### Calculated transverse speed of sound and Young's modulus for crystals that contain gallium

Listed here are 12 crystals that contain gallium and their transverse speed of sound and Young's modulus, each value calculated by SevenNet 0.13.0 with SevenNet-0.

| crystal | transverse speed of sound (km/s) | Young's modulus (GPa) |
|---|---|---|
| LiGaSe2 (I-42d) | 1.9 | 38 |
| Sc7GaN8 (Pmm2) | 3.7 | 134 |
| BaGa4Sn (P3m1) | 0.9 | 14 |
| Zn2GaAgS4 (I-42m) | 2.3 | 63 |
| AlGaW2S8 (Cm) | 2.5 | 79 |
| Ti2GaFeCo2 (Cmcm) | 2.5 | 122 |
| Ga3InAs4 (P-43m) | 2.1 | 60 |
| AlGa2InO6 (Cm) | 3.2 | 152 |
| GaAs (wurtzite) | 2.3 | 70 |
| GaAlSb2 (R3m) | 1.9 | 45 |
| Zn2Ga2CdGeO8 (Cm) | 2.5 | 100 |
| AlGa2Co3 (I4/mmm) | 2.8 | 170 |

Young's modulus is highest for AlGa2Co3 (170 GPa) and lowest for BaGa4Sn (14 GPa). On the whole, transverse speed of sound follows Young's modulus: the higher the Young's modulus, the higher the transverse speed of sound, with exceptions. One exception: the Young's modulus of AlGa2Co3 is higher than that of Sc7GaN8, 170 GPa against 134 GPa, yet its transverse speed of sound, 2.8 km/s, is lower than 3.7 km/s.